Layer spacing and energy above the bulk of sheets that contain sulfur

Using VASP 6.6.1 with r2SCAN+rVV10, we obtained the layer spacing and energy above the bulk of 10 sheets that contain sulfur, listed in the table below.

```
crystal       form  layer spacing (Å)  energy above the bulk (J/m²)
Sn2SeS    4 layers              5.691                         0.504
WS2       4 layers              6.262                         0.391
NbS2      2 layers              6.109                         0.384
Ti3SnS8   2 layers              5.822                         0.329
SiSeS     3 layers              6.055                         0.308
GaInS2    4 layers              7.896                         0.290
Sc2Ge2S5  2 layers             15.175                         0.284
Bi2S3     2 layers              9.395                         0.279
In2SeS    2 layers              8.363                         0.246
SnPS3     2 layers              6.436                         0.246
```

- Of all entries, Sc2Ge2S5 has the largest layer spacing, 15.175 Å, and Sn2SeS the smallest, 5.691 Å.
- The energy above the bulk and the layer spacing tend to move in opposite directions. Where the energy above the bulk is higher, the layer spacing is mostly smaller.
- An exception appears between Sc2Ge2S5 (energy above the bulk 0.284 J/m², layer spacing 15.175 Å) and SnPS3 (energy above the bulk 0.246 J/m², layer spacing 6.436 Å). The energy above the bulk is higher for Sc2Ge2S5, but its layer spacing is larger.
- A further exception is WS2: its energy above the bulk of 0.391 J/m² is higher than the 0.329 J/m² of Ti3SnS8, yet its layer spacing (6.262 Å) is larger than that of Ti3SnS8 (5.822 Å).
- Sc2Ge2S5 and Bi2S3 nearly match in energy above the bulk (0.284 J/m² and 0.279 J/m²). In layer spacing they are clearly apart, with 15.175 Å for Sc2Ge2S5 and 9.395 Å for Bi2S3.